This table covers 11 crystals that contain phosphorus and gives mean nearest-neighbour distance and density for each. The values come from PET-OMat-S calculations run in UPET.

| crystal | mean nearest-neighbour distance (Å) | density (g/cm³) |
|---|---|---|
| In3AsP2 (Pmm2) | 2.599 | 4.85 |
| TaNb2P3 (C2/m) | 2.503 | 7.83 |
| AlGa3InAs4P (Cm) | 2.471 | 4.68 |
| Al3Ga2InAs5P (Cm) | 2.466 | 4.26 |
| AlGaAsP (Pm) | 2.409 | 3.79 |
| Ni4SbAs2P (Pmm2) | 2.393 | 7.54 |
| AlGa3P4 (Amm2) | 2.383 | 3.58 |
| Mn3Co3SbAsP (P-6) | 2.343 | 7.92 |
| Ag3SiP7 (P2_1/m) | 2.292 | 4.49 |
| Fe3PO7 (R3m) | 1.758 | 3.86 |
| LuPO4 (P6_222) | 1.663 | 5.44 |

Here the mean nearest-neighbour distance of a crystal does not help to predict its density. AlGaAsP and Ni4SbAs2P have nearly the same mean nearest-neighbour distance, 2.409 Å and 2.393 Å. Their density differs clearly, 3.79 g/cm³ against 7.54 g/cm³. Whether each of these crystals can be made is not shown by such calculations. Some are purely hypothetical.